Mean nearest-neighbour distances for crystals that contain aluminium

The table lists the mean nearest-neighbour distances of 8 crystals that contain aluminium, calculated with PBEsol in VASP. Unlike the other columns, the mean atomic mass is not a result of the calculations but of the formula.

```
crystal	structure	mean nearest-neighbour distance (Å)	mean atomic mass (u)
LiAlS2	R3m	2.23	24.5
Al4AsP3	Cm	2.38	34.5
Al8Co3NiCu3Pt	Pmm2	2.49	52.3
Al2Cu3	R-3m	2.53	48.9
AlGaIn2SbAs3	Amm2	2.54	84.1
Al3NiAgIr	P4mm	2.56	73.3
Al3Rh2Ru	P-3m1	2.57	64.6
AlPb	P4/mmm	3.19	117.1
```

- In most cases, the crystal with the higher mean atomic mass also has the larger mean nearest-neighbour distance.
- This does not hold for AlGaIn2SbAs3 and Al3Rh2Ru. The mean atomic mass of AlGaIn2SbAs3, 84.1 u, exceeds the 64.6 u of Al3Rh2Ru, but the mean nearest-neighbour distance of AlGaIn2SbAs3 is smaller: 2.54 Å against 2.57 Å.
- The mean nearest-neighbour distance is largest for AlPb (3.19 Å) and smallest for LiAlS2 (2.23 Å).